**Films with (111) faces: density of states near the Fermi level, work function and net spin moment per atom**

Values of density of states near the Fermi level, work function and net spin moment per atom are given for 6 films with (111) faces. All were calculated with RPBE in SIESTA. All structures had been relaxed with PBE before these calculations.

| crystal | crystal structure | film | DOS within 0.2 eV of the Fermi level (states/eV per atom) | work function (eV) | net moment per atom (μB) |
|---|---|---|---|---|---|
| InNi3(111) | Cu3Au type | 4.3 Å | 1.314 | 4.3 | 0.318 |
| MnPt3(111) | Cu3Au type | 6.8 Å | 1.022 | 4.9 | 1.165 |
| Ni2Cu3Pt(111) | – | 13 Å, Pt at the surface | 1.006 | 5.1 | 0.197 |
| TaNi2Cu3(111) | – | 13 Å, Ta at the surface | 0.834 | 3.2 | 0.160 |
| VNi2Cu3(111) | – | 13 Å, V at the surface | 0.720 | 3.5 | 0.379 |
| MnBe3B2(111) | – | 11 Å, Mn at the surface | 0.514 | 3.1 | 0.514 |

No clear relation between net spin moment per atom and density of states near the Fermi level is seen in this table. Mean net spin moment per atom: 0.245 μB for the 3 crystals that contain copper, 0.666 μB for the rest.